For each of 16 films with (100) faces, the table lists the work function and density of states near the Fermi level. These are computed values, obtained with HSE06 as implemented in the unnamed code. The crystal structures had been relaxed with r2SCAN before these calculations.

| crystal | crystal structure | film | work function (eV) | DOS within 0.2 eV of the Fermi level (states/eV per atom) |
|---|---|---|---|---|
| Sc2AlSi2(100) | P4/mbm | 19.6 Å | 3.6 | 0.34 |
| LaMg2Zn2(100) | I4/mmm | 8.6 Å | 3.3 | 0.62 |
| Sc5GeTe4(100) | I4/m | 18.2 Å | 3.1 | 0.38 |
| TiTa2Si2(100) | P4/mbm | 13.2 Å | 4.3 | 0.41 |
| Nb8In(100) | I4/mmm | 14.7 Å | 3.8 | 0.88 |
| Ba2IrO4(100) | I4/mmm | 8.0 Å | 3.5 | 0.24 |
| Ta2Ni3(100) | P4/nmm | 9.4 Å | 4.2 | 0.54 |
| LaTiO3(100) | Pnma | 5.6 Å | 2.7 | 0.29 |
| Hf2TaSi2(100) | P4/mbm | 13.6 Å | 4.0 | 0.50 |
| BaAg2Ge2(100) | I4/mmm | 6.8 Å | 3.6 | 0.34 |
| TaPd8(100) | I4/mmm | 16.5 Å | 4.7 | 0.45 |
| Ta4W(100) | I4/m | 10.9 Å | 4.1 | 0.77 |
| CaNiGe(100) | P4/nmm | 12.4 Å | 3.3 | 0.47 |
| Sr2Cu3O5(100) | Cmmm | 3.9 Å | 4.3 | 0.31 |
| V2In(100) | I4/mmm | 6.3 Å | 3.5 | 0.67 |
| Ba2Cu3O5(100) | Cmmm | 4.0 Å | 3.9 | 0.37 |

For this set of crystals, the density of states near the Fermi level and the work function appear to vary independently of each other. The highest density of states near the Fermi level in the table belongs to Nb8In(100), at 0.88 states/eV per atom. The lowest belongs to Ba2IrO4(100), at 0.24 states/eV per atom. The mean density of states near the Fermi level is 0.30 states/eV per atom for the 4 crystals that contain oxygen and 0.53 states/eV per atom for all others.